Table of work function and maximum atomic spin moment for films that contain chromium

For 13 films that contain chromium, the work function and maximum atomic spin moment were calculated with PBE in SIESTA. The results follow. Relaxation of the structures was done separately, with PBEsol, before the present calculations.

| crystal | crystal structure | film | work function (eV) | max. spin moment of an atom (μB) |
|---|---|---|---|---|
| Sr2CrO4(001) | I4/mmm | 12.5 Å | 2.18 | 1.725 |
| CrFeSi2(001) | P2_1 | 13.5 Å | 4.44 | 1.888 |
| CrO2(100) | P4_2/mnm | 6.6 Å | 5.89 | 2.311 |
| Nb2CrCN2(001) | Immm | 18.4 Å | 3.11 | 2.329 |
| TiCrN2(110) | P4/mmm | 8.3 Å | 3.15 | 2.623 |
| CrAgS2(11-20) | R3m | 5.2 Å | 4.96 | 3.027 |
| CrCuS2(11-20) | R3m | 3.5 Å | 4.74 | 3.063 |
| CrPtTe4(10-10) | P-3m1 | 13.7 Å | 4.97 | 3.188 |
| CrFeTe2(10-10) | P-3m1 | 6.9 Å | 4.34 | 3.285 |
| CrSn2(0001) | P6_222 | 12.4 Å | 3.91 | 3.572 |
| TiCrSe2(11-20) | P-3m1 | 3.6 Å | 4.18 | 3.602 |
| CsCrCl3(010) | C2/m | 14.2 Å | 3.49 | 3.819 |
| Cr3Te2Se(11-20) | P-6m2 | 3.8 Å | 4.17 | 4.296 |

The largest maximum atomic spin moment in the table belongs to Cr3Te2Se(11-20) (4.296 μB), the smallest to Sr2CrO4(001) (1.725 μB). The data give no clear trend of work function with maximum atomic spin moment.